Table of volume per atom and density for crystals of 5 elements

The table below lists the calculated volume per atom and density of 16 crystals of 5 elements, obtained with PBEsol in GPAW. The mean atomic mass is not a calculated result: it follows directly from the formula.

```json
[
  {"crystal": "Cs2NaLaBr2Cl4 (P4/mmm)", "mean atomic mass (u)": 72.9, "volume per atom (Å³)": 35.9, "density (g/cm³)": 3.4},
  {"crystal": "Zn2Pb2Te2SeS (P3m1)", "mean atomic mass (u)": 113.9, "volume per atom (Å³)": 31.9, "density (g/cm³)": 5.9},
  {"crystal": "Ba2SrCaLi4Bi4 (C2/m)", "mean atomic mass (u)": 105.5, "volume per atom (Å³)": 29.4, "density (g/cm³)": 6.0},
  {"crystal": "ScAlCdTe2S2 (C2)", "mean atomic mass (u)": 72.0, "volume per atom (Å³)": 28.6, "density (g/cm³)": 4.2},
  {"crystal": "Ca2Si2As2PBr3 (Cm)", "mean atomic mass (u)": 55.7, "volume per atom (Å³)": 26.2, "density (g/cm³)": 3.5},
  {"crystal": "Ca2Si2AsP2Br3 (Cm)", "mean atomic mass (u)": 51.3, "volume per atom (Å³)": 25.7, "density (g/cm³)": 3.3},
  {"crystal": "TiSn3TeSe3S4 (R3m)", "mean atomic mass (u)": 74.7, "volume per atom (Å³)": 24.5, "density (g/cm³)": 5.1},
  {"crystal": "Rb2Ti2Au2PN3 (Fmm2)", "mean atomic mass (u)": 73.4, "volume per atom (Å³)": 23.7, "density (g/cm³)": 5.1},
  {"crystal": "Cu2HgSnSeS3 (Cm)", "mean atomic mass (u)": 77.7, "volume per atom (Å³)": 21.7, "density (g/cm³)": 5.9},
  {"crystal": "La8TeSe2SO8 (C2/m)", "mean atomic mass (u)": 77.8, "volume per atom (Å³)": 20.4, "density (g/cm³)": 6.3},
  {"crystal": "NiPdPt2Si2Ge2 (Pm)", "mean atomic mass (u)": 94.6, "volume per atom (Å³)": 14.8, "density (g/cm³)": 10.6},
  {"crystal": "HfTiTaVSi8 (Cm)", "mean atomic mass (u)": 56.9, "volume per atom (Å³)": 14.4, "density (g/cm³)": 6.6},
  {"crystal": "SrFePbBiO6 (F-43m)", "mean atomic mass (u)": 65.6, "volume per atom (Å³)": 13.4, "density (g/cm³)": 8.1},
  {"crystal": "ZrHfCo2Ni2Si4 (C2/m)", "mean atomic mass (u)": 61.7, "volume per atom (Å³)": 13.3, "density (g/cm³)": 7.7},
  {"crystal": "BaMgHfTiO6 (F-43m)", "mean atomic mass (u)": 48.4, "volume per atom (Å³)": 12.9, "density (g/cm³)": 6.2},
  {"crystal": "TaW3Mo2B2P2 (Pm)", "mean atomic mass (u)": 100.8, "volume per atom (Å³)": 12.8, "density (g/cm³)": 13.0}
]
```

- As a rule, though not without exceptions, a higher density goes with a smaller volume per atom in this table.
- Compare Zn2Pb2Te2SeS with Ca2Si2AsP2Br3. With 5.9 g/cm³ against 3.3 g/cm³, Zn2Pb2Te2SeS has the higher density, and still its volume per atom is larger: 31.9 Å³ against 25.7 Å³.
- Since density is mean atomic mass over volume per atom, the mass term decides here. The atoms of Zn2Pb2Te2SeS average 113.9 u, those of Ca2Si2AsP2Br3 only 51.3 u, so Zn2Pb2Te2SeS is the denser of the two despite its larger volume per atom.
- Reading down the column, Cs2NaLaBr2Cl4 has the largest volume per atom, 35.9 Å³, and TaW3Mo2B2P2 the smallest, 12.8 Å³.